**Minimum direct gaps, crystals of two elements**

Table lists 8 crystals of two elements with minimum direct gaps, calculated with PBE in VASP. Before the runs, all structures had been relaxed with PBE+D3(BJ). Mean atomic mass: taken from the formula, not computed.

```json
[
  {"crystal": "As2Se3", "structure": "C2/m", "mean atomic mass (u)": 77.35, "minimum direct gap (eV)": 0.613},
  {"crystal": "HgSe", "structure": "P3_221", "mean atomic mass (u)": 139.78, "minimum direct gap (eV)": 0.700},
  {"crystal": "MoS2", "structure": "P6_3/mmc", "mean atomic mass (u)": 53.36, "minimum direct gap (eV)": 1.708},
  {"crystal": "MoS2", "structure": "R3m", "mean atomic mass (u)": 53.36, "minimum direct gap (eV)": 1.772},
  {"crystal": "WS2", "structure": "R3m", "mean atomic mass (u)": 82.65, "minimum direct gap (eV)": 1.914},
  {"crystal": "SnCl4", "structure": "P2/c", "mean atomic mass (u)": 52.10, "minimum direct gap (eV)": 2.325},
  {"crystal": "TiCl4", "structure": "P2/c", "mean atomic mass (u)": 37.93, "minimum direct gap (eV)": 2.381},
  {"crystal": "ZrCl4", "structure": "P2/c", "mean atomic mass (u)": 46.60, "minimum direct gap (eV)": 3.602}
]
```

In most rows a larger minimum direct gap goes with a lower mean atomic mass. Counterexample: minimum direct gap of WS2 is larger than that of MoS2 (P6_3/mmc) (1.914 eV, 1.708 eV), yet the mean atomic mass of WS2 is higher (82.65 u, 53.36 u). Crystals that contain chlorine: 3, mean minimum direct gap 2.769 eV. All others: mean 1.341 eV.